Below, density of states near the Fermi level, lattice parameter b and lattice parameter a for 7 crystals of space group Pnnm that contain nitrogen. All of it was calculated in the unnamed plane-wave code at the r2SCAN level.

```
crystal,DOS within 0.2 eV of the Fermi level (states/eV per atom),b (Å),a (Å)
HfMoN2,0.4,5.75,5.07
NbMoN2,0.4,5.75,4.96
Zr2CN,0.3,5.60,5.56
TiMoN2,0.4,5.55,4.92
Hf2CN,0.3,5.51,5.50
VMoN2,0.5,5.48,4.85
Ti2CN,0.4,5.17,5.13
```

The lattice parameter a spans from VMoN2, at 4.85 Å, to Zr2CN, at 5.56 Å. On the whole, the crystals with a larger lattice parameter a are the ones with a lower density of states near the Fermi level. Split the table: the 4 crystals that contain molybdenum average 4.95 Å in lattice parameter a, the remaining ones 5.40 Å. Here only one element changes, down a group, but the lattice parameter a neither rises nor falls all the way: Ti2CN 5.13 Å, Zr2CN 5.56 Å, Hf2CN 5.50 Å.